The bulk modulus, shear modulus and longitudinal speed of sound given below were computed for 10 crystals of space group P-43m at the PBE level, with VASP 6.6.1 used for all runs.

```
crystal     bulk modulus (GPa)  shear modulus (GPa)  longitudinal speed of sound (km/s)
Si3GeC4                 202.23                175.2                               10.57
Si4GeC3                 152.49                107.7                                9.11
V4Co4Si3Sn              179.37                 90.8                                6.88
Si7Sn                    78.62                 53.7                                7.12
Zn4SO3                  108.09                 37.8                                5.61
Al3GaSb4                 48.56                 29.0                                4.46
Ga3InSb4                 42.43                 24.1                                3.74
ZnHg3Se4                 45.63                 16.0                                3.08
Cd3HgSe4                 44.18                 14.2                                3.27
CuAg3Br4                 31.26                  5.8                                2.79
```

A higher longitudinal speed of sound mostly goes together with a higher shear modulus in this table. A counterexample is given by Si7Sn and V4Co4Si3Sn. Although Si7Sn has the higher longitudinal speed of sound (7.12 km/s against 6.88 km/s), a lower shear modulus is obtained for it (53.7 GPa against 90.8 GPa). Of the crystals listed, 4 contain silicon. Their mean longitudinal speed of sound is 8.42 km/s, against 3.83 km/s for the remainder.